The following data cover 12 crystals that contain oxygen. Their elastic constant C12, Debye temperature and elastic constant C11 were calculated with SevenNet-l3i5, using SevenNet. Unlike the other values, the mean atomic mass is fixed by the formula and was not calculated.

```
crystal,structure,mean atomic mass (u),C12 (GPa),elastic Debye temperature (K),C11 (GPa)
La2ScO2,I4/mmm,70.95,35,224.69,73
ScSbO4,I-4,38.45,5,227.81,35
CdO,P6_3mc,64.20,93,234.56,130
Lu2O3,P-4m2,79.59,128,300.31,211
Sr2Ti2P2OF2,I4/mmm,42.99,53,391.27,164
Mn2SiO4,spinel,28.85,153,478.80,206
Ba2ZrHfO6,P4/mmm,64.04,81,486.21,298
Ba2TiCrO6,P4/mmm,47.05,111,518.11,241
La2MgGeO6,P4/mmm,47.07,94,540.03,292
LaAl2BiO6,Fm-3m,49.78,140,561.75,293
Zr2SiGeO8,I-4,34.26,179,591.44,361
ScGaO3,P6_3cm,32.54,131,596.05,255
```

At 596.05 K, the Debye temperature of ScGaO3 is the highest in the table. The Debye temperature of La2ScO2, at 224.69 K, is the lowest. The elastic constants C11 and Debye temperatures broadly rise together: crystals with a higher elastic constant C11 mostly show a higher Debye temperature. Ba2ZrHfO6 is an exception: its elastic constant C11 is higher than that of ScGaO3 (298 GPa against 255 GPa), yet its Debye temperature is lower (486.21 K against 596.05 K).

The calculations do not indicate whether all the crystals can be prepared, and some have so far existed only on paper.